This entry records minimum optical phonon frequency, longitudinal speed of sound, Young's modulus and mean nearest-neighbour distance of 8 crystals of space group R3m. The values were calculated with PET-MAD-S 1.6, using UPET.

```
crystal,min. optical phonon at Γ (cm⁻¹),longitudinal speed of sound (km/s),Young's modulus (GPa),mean nearest-neighbour distance (Å)
Sr2CdPt,64.6,3.0,31.67,3.00
Ga3InSb2N2,32.2,4.1,60.87,2.25
Al3Ga4InSb8,22.1,4.1,66.23,2.67
Si3Ge4Sn3,35.4,4.7,81.93,2.50
Ga5Sb3P2,37.7,4.5,86.92,2.48
Al5Sb2As2P,42.6,5.4,87.01,2.48
Al7As6P,41.5,5.9,101.86,2.44
AlGa4As3N2,50.4,5.5,126.22,2.16
```

At the top of the range in longitudinal speed of sound stood Al7As6P with 5.9 km/s, and at the bottom Sr2CdPt with 3.0 km/s. Where the longitudinal speed of sound was higher, the Young's modulus was mostly higher too. Si3Ge4Sn3 and Ga5Sb3P2 did not fit the tendency. Si3Ge4Sn3 had the higher longitudinal speed of sound, 4.7 km/s against 4.5 km/s, and still the lower Young's modulus, 81.93 GPa against 86.92 GPa. A mean longitudinal speed of sound of 5.6 km/s was found for the 3 crystals that contain arsenic, and of 4.1 km/s for the others.